**Films that contain gallium: computed mean nearest-neighbour distance, surface energy and electron affinity**

This table holds 11 films that contain gallium. Its columns give the mean nearest-neighbour distance, surface energy and electron affinity. All values came from PBEsol calculations in Quantum ESPRESSO.

| crystal | crystal structure | film | mean nearest-neighbour distance (Å) | surface energy (J/m²) | electron affinity (eV) |
|---|---|---|---|---|---|
| BaLiGaP2(100) | I-4m2 | 7.9 Å | 2.4897 | 0.78 | 3.731 |
| ScGaInN3(11-20) | P3m1 | 6.3 Å | 2.0341 | 1.87 | 4.540 |
| Ga4InP5(11-20) | R3m | 3.9 Å | 2.3089 | 0.64 | 3.789 |
| Al2GaN3(100) | Cmc2_1 | 14.1 Å | 1.8688 | 2.43 | 3.157 |
| GaP(110) | zinc blende | 3.8 Å | 2.2834 | 0.70 | 3.812 |
| Ga2AsP(11-20) | R3m | 5.9 Å | 2.3669 | 0.81 | 4.973 |
| AlGaInP3(11-20) | P3m1 | 7.9 Å | 2.3645 | 0.78 | 4.193 |
| Ga2InN3(100) | Cmc2_1 | 9.9 Å | 1.9335 | 1.74 | 4.882 |
| ScGaN2(11-20) | R3m | 6.6 Å | 1.9322 | 1.49 | 2.623 |
| AlGaInN3(100) | C2/m | 7.5 Å | 2.0077 | 2.14 | 6.246 |
| GaInO3(001) | C2/m | 11.8 Å | 1.8954 | 1.44 | 5.976 |

The electron affinity was largest for AlGaInN3(100) (6.246 eV) and smallest for ScGaN2(11-20) (2.623 eV). Surface energy and electron affinity showed no clear relation in this table. The 6 crystals that contain indium had a mean electron affinity of 4.938 eV. The others averaged 3.659 eV.